**Computed values of maximum atomic spin moment and gap between filled and empty levels for point defects in crystals that contain chlorine**

The table lists the maximum atomic spin moment and gap between filled and empty levels of 8 point defects in crystals that contain chlorine, calculated with r2SCAN in GPAW. Structural relaxation preceded these calculations and was performed with PBEsol.

```
crystal   crystal structure                             defect  max. spin moment of an atom (μB)  gap between filled and empty levels (eV)
CsCl              CsCl type       Cl vacancy, cell of 31 atoms                              0.01                                      0.82
NaCl              rock salt       Cl vacancy, cell of 53 atoms                              0.01                                      0.80
AlH6ClO4               C2/c  Cu interstitial, cell of 49 atoms                              0.19                                      0.70
AlGaCl6                   –  Pb-doped, sheet, cell of 32 atoms                              0.21                                      0.34
Li5AgCl6              P-3m1         Se-doped, cell of 48 atoms                              0.31                                      0.00
Cs2PdCl4             P4/mmm       Cl vacancy, cell of 27 atoms                              0.64                                      1.00
LiCl              rock salt         Pt-doped, cell of 32 atoms                              0.71                                      1.29
CsNiCl3            P6_3/mmc  Cs interstitial, cell of 31 atoms                              1.59                                      0.11
```

Pt-doped LiCl has the largest gap between filled and empty levels in the table, 1.29 eV. The smallest value, 0.00 eV, belongs to Se-doped Li5AgCl6. For these crystals, the gap between filled and empty levels and the maximum atomic spin moment appear unrelated.